Band gaps of crystals that contain tungsten

For 10 crystals that contain tungsten I calculated the band gaps with HSE06, running the calculations in VASP. The table lists the results. I took the crystal structures as relaxed with PBE and did not relax them again. The column with the mean atomic mass comes from the formulas, not from the calculations.

```
crystal            mean atomic mass (u)  band gap (eV)
ZnWO4 (P2/c)                       52.2          4.273
ZrWTe8 (P422)                     129.6          0.000
Li2TiWO6 (R3)                      34.2          4.205
MgZnW2O8 (P2)                      48.8          4.322
AlGaWO6 (P-42_1m)                  41.8          2.620
WO2 (rutile)                       71.9          0.000
TiWTe8 (P422)                     125.3          0.000
Nb2RuWO8 (P-1)                     49.9          0.000
HfWTe8 (P422)                     138.3          0.000
WSi2PbO8 (Pm)                      47.9          1.488
```

As a rule, the band gap is smaller where the mean atomic mass is higher, though not in every case. Against this tendency, the band gap of ZnWO4 (4.273 eV) is larger than that of WSi2PbO8 (1.488 eV), although ZnWO4 has a higher mean atomic mass (52.2 u against 47.9 u). Averaged over the 3 crystals that contain tellurium, the band gap is 0.000 eV. For the rest it is 2.415 eV.